Each row of the table is one of 14 films that contain nickel, and the columns give the surface energy and mean nearest-neighbour distance. These numbers were not measured but calculated, with PET-OMat-S in UPET.

| crystal | crystal structure | film | surface energy (J/m²) | mean nearest-neighbour distance (Å) |
|---|---|---|---|---|
| Ni2Si(010) | Pnma | 7.4 Å | 2.0 | 2.299 |
| Ni2PdSb4(001) | C2/m | 15.9 Å | 0.4 | 2.606 |
| Co3Ni2Ru(11-20) | P3m1 | 3.8 Å | 2.5 | 2.370 |
| NiCu2Pt(010) | Cm | 6.6 Å | 1.9 | 2.496 |
| AlNi(11-20) | R-3m | 6.8 Å | 1.6 | 2.451 |
| Fe3Ni(110) | Fm-3m | 7.9 Å | 2.2 | 2.431 |
| NiPd(110) | P4/mmm | 3.8 Å | 1.7 | 2.495 |
| Al2NiCu(110) | P4/mmm | 4.1 Å | 1.3 | 2.481 |
| HfNiSi(110) | half-Heusler | 8.1 Å | 2.2 | 2.410 |
| Fe3NiSi2(010) | Amm2 | 5.8 Å | 1.5 | 2.373 |
| Ni3Sn2Sb2(001) | C2/m | 5.1 Å | 0.6 | 2.545 |
| NiCu(100) | C2/m | 8.1 Å | 1.8 | 2.455 |
| Ni3Sn2(001) | Pnma | 8.2 Å | 1.2 | 2.528 |
| NiRuGe4(11-20) | R-3m | 6.1 Å | 0.9 | 2.462 |

Among these crystals, the surface energy is highest for Co3Ni2Ru(11-20), where it reaches 2.5 J/m². It is lowest for Ni2PdSb4(001), at 0.4 J/m². There is a tendency in the table: where the mean nearest-neighbour distance is larger, the surface energy is usually lower. It is a tendency, not a strict law, so some crystals may not follow it.

One exception is given by NiCu2Pt(010) and Fe3NiSi2(010), with values of mean nearest-neighbour distance of 2.496 Å and 2.373 Å and values of surface energy of 1.9 J/m² and 1.5 J/m². Here the crystal with the larger mean nearest-neighbour distance, NiCu2Pt(010), has the higher surface energy. Let us look at one more case that does not follow the pattern. For NiPd(110) the mean nearest-neighbour distance is 2.495 Å and for NiRuGe4(11-20) it is 2.462 Å, so NiPd(110) has the larger mean nearest-neighbour distance. Even so, its surface energy of 1.7 J/m² is higher than the value of 0.9 J/m² for NiRuGe4(11-20). For Co3Ni2Ru(11-20) the mean nearest-neighbour distance is 2.370 Å, and for Fe3NiSi2(010) it is 2.373 Å, which is very close. The surface energy of the two is not close at all: 2.5 J/m² compared with 1.5 J/m².